### Table of band gaps for crystals that contain oxygen

Below are the band gaps of 8 crystals that contain oxygen. These were computed, not measured. We used LDA as run in GPAW. We did not calculate the mean atomic mass. We read it off the chemical formula.

| crystal | structure | band gap (eV) | mean atomic mass (u) |
|---|---|---|---|
| CO2 | P6_422 | 6.369 | 15 |
| Mg7ZnO8 | Cmmm | 3.720 | 23 |
| Ca2ZnWO6 | I4/m | 2.921 | 43 |
| Ta2Zn4O9 | P-3c1 | 2.909 | 51 |
| ZrHf2TiO8 | Amm2 | 2.742 | 52 |
| Y4O | Pm-3m | 0.000 | 74 |
| Cd4TeO7 | F-43m | 0.000 | 57 |
| SnO | P4/nmm | 0.000 | 67 |

Mean atomic mass and band gap tended to move in opposite directions. A higher mean atomic mass usually came with a smaller band gap.